## Films with (001) faces: surface energy and electron affinity

For 10 films with (001) faces, surface energy and electron affinity were calculated with LDA in VASP and are tabulated below.

```
crystal         crystal structure    film  surface energy (J/m²)  electron affinity (eV)
YN(001)                 rock salt  14.5 Å                  1.233                    3.47
PbS(001)                rock salt  14.6 Å                  0.339                    3.86
MgF2(001)                  rutile   7.5 Å                  1.292                    2.01
Ti3O5(001)                   Cmcm   4.9 Å                  1.252                    4.32
WPbO4(001)                 I4_1/a   8.7 Å                  0.459                    4.27
TaNO(001)                  P2_1/c   5.1 Å                  1.973                    5.32
ZnBi(001)                    Pbca   8.2 Å                  0.293                    4.25
PdPtSe2S2(001)             P2_1/c   8.4 Å                  0.721                    4.95
TiO2(001)                  rutile  11.7 Å                  1.594                    4.14
MgO(001)                rock salt   6.2 Å                  1.170                    1.89
```

The electron affinity ranges from 1.89 eV for MgO(001) to 5.32 eV for TaNO(001). Across the table, the surface energy gives little indication of the electron affinity.